Below are 10 films that contain calcium. For each, the table gives mean nearest-neighbour distance and minimum direct gap as calculated with PBE in Quantum ESPRESSO.

```
crystal            crystal structure                     film  mean nearest-neighbour distance (Å)  minimum direct gap (eV)
Ca2PbF6(10-10)                 P-3m1                   10.4 Å                                 2.30                      4.8
KCaCO3F(11-20)                 P-6m2                    7.7 Å                                 1.78                      3.8
CaCN2(11-20)                    R-3m                    7.4 Å                                 1.52                      3.2
Ca2Zn2SeS3(11-20)               P3m1                    4.2 Å                                 2.43                      2.7
CaCdAsCl(11-20)                P-6m2                    7.0 Å                                 2.65                      1.7
CaO(110)                   rock salt                    5.1 Å                                 2.34                      1.4
Ca2NF(11-20)                    R-3m                    7.1 Å                                 2.29                      1.0
CaMg2Bi2(11-20)                    –  10 Å, Bi at the surface                                 2.98                      0.6
CaCuP(11-20)                P6_3/mmc                    6.1 Å                                 2.47                      0.5
K5Ca2Bi3(100)                 I4/mmm                    5.7 Å                                 3.43                      0.3
```

A larger minimum direct gap mostly goes with a smaller mean nearest-neighbour distance in this table. An example that breaks the trend is Ca2Zn2SeS3(11-20), whose minimum direct gap of 2.7 eV is larger than the 1.0 eV of Ca2NF(11-20), but whose mean nearest-neighbour distance of 2.43 Å is larger than the 2.29 Å of Ca2NF(11-20). Ca2PbF6(10-10) against CaCN2(11-20) is likewise an exception. Minimum direct gap: 4.8 eV for Ca2PbF6(10-10), 3.2 eV for CaCN2(11-20). Mean nearest-neighbour distance: 2.30 Å for Ca2PbF6(10-10), 1.52 Å for CaCN2(11-20). So Ca2PbF6(10-10) has the larger minimum direct gap but the larger mean nearest-neighbour distance. Crystals that contain fluorine number 3. On average their minimum direct gap is 3.2 eV. For the remaining crystals it is 1.5 eV. For minimum direct gap, the top value is 4.8 eV, for Ca2PbF6(10-10). The bottom value is 0.3 eV, for K5Ca2Bi3(100).